The table lists 19 crystals that contain aluminium with their band gap, effective hole mass and volume per atom. Every value comes from my r2SCAN calculations in VASP.

| crystal | structure | band gap (eV) | hole mass (mₑ) | volume per atom (Å³) |
|---|---|---|---|---|
| AlIn2Sb3 | Imm2 | 0.62 | 0.1 | 33.155 |
| Al3Ga2Sb5 | R3m | 0.89 | 0.1 | 29.275 |
| AlGaInSbAs2 | Pm | 0.32 | 0.1 | 26.717 |
| AlGa3Sb3P | Pmm2 | 0.42 | 0.1 | 26.602 |
| Al2In3P5 | R3m | 1.57 | 0.3 | 23.544 |
| AlGa4InAs5P | Cm | 1.00 | 0.2 | 23.245 |
| Al2Ga3As5 | R3m | 1.32 | 0.2 | 22.818 |
| AlGa2In2AsP4 | Cm | 1.54 | 0.2 | 22.770 |
| Al3Ga2InAs2P4 | Cm | 1.80 | 0.3 | 22.012 |
| Al4Cu4Se7S | Imm2 | 1.25 | 0.5 | 21.115 |
| Al2GaInS6 | P-6m2 | 0.71 | 0.2 | 20.544 |
| Al4BP5 | Cm | 1.50 | 0.4 | 18.553 |
| Al2GaIn2B3P8 | Pm | 0.68 | 0.3 | 17.961 |
| Sc5AlN6 | R32 | 1.04 | 0.4 | 12.887 |
| Zr2Al2O7 | C2/m | 4.11 | 1.7 | 12.533 |
| Sc3AlCd2O8 | R-3m | 3.05 | 0.9 | 12.435 |
| ScAl2Ga3N6 | P-4m2 | 2.82 | 0.8 | 11.564 |
| AlSbO3 | cubic perovskite | 1.44 | 0.3 | 10.284 |
| Al2O3 | R3m | 5.08 | 0.8 | 9.014 |

The volume per atom ranges from 9.014 Å³ for Al2O3 up to 33.155 Å³ for AlIn2Sb3. There is a loose tendency for crystals with a larger volume per atom to have a smaller effective hole mass. One case that goes against this is Al4Cu4Se7S and AlSbO3: Al4Cu4Se7S has the larger volume per atom of the two (21.115 Å³ against 10.284 Å³), yet its effective hole mass of 0.5 mₑ is larger than the 0.3 mₑ of AlSbO3. The 4 crystals that contain oxygen have a mean volume per atom of 11.066 Å³. For the others it is 22.184 Å³.